Computed elastic constant C33, bulk modulus, shear modulus and maximum zone-centre phonon frequency without LO shift across crystals that contain chlorine

Calculations with PET-OMAD-S in UPET give the elastic constant C33, bulk modulus, shear modulus and maximum zone-centre phonon frequency without LO shift of 11 crystals that contain chlorine, collected in the table below.

```
crystal	C33 (GPa)	bulk modulus (GPa)	shear modulus (GPa)	max. phonon at Γ, no LO shift (cm⁻¹)
K2HCl (R-3m)	27.5	15	10	567.55
K3BrCl2 (I4/mmm)	38.5	17	9	140.50
Na2HgCl3 (P-3m1)	40.4	29	10	209.50
Cs2SrSnCl6 (P4/mmm)	54.5	23	10	255.32
KSn2PCl6 (P4/mmm)	56.2	25	7	206.07
Ca4CCl4 (I4/mmm)	65.3	51	28	421.17
Mg2Ge2N3Cl3 (R3)	82.6	78	33	740.89
Ca6BiPCl6 (P4/mmm)	89.0	38	24	322.87
Ca6SbPCl6 (P4/mmm)	92.2	39	25	317.20
Mg2CdPI2Cl (P4/mmm)	100.7	54	31	222.40
Ca6AsPCl6 (P4/mmm)	102.1	43	29	290.42
```

By and large, the higher the bulk modulus, the higher the elastic constant C33. The tendency has exceptions, among them Mg2Ge2N3Cl3 and Ca6AsPCl6. Although the bulk modulus of Mg2Ge2N3Cl3 is higher, at 78 GPa against 43 GPa, its elastic constant C33 is lower: 82.6 GPa against 102.1 GPa. The 3 crystals that contain potassium have a mean elastic constant C33 of 40.7 GPa, the others one of 78.3 GPa.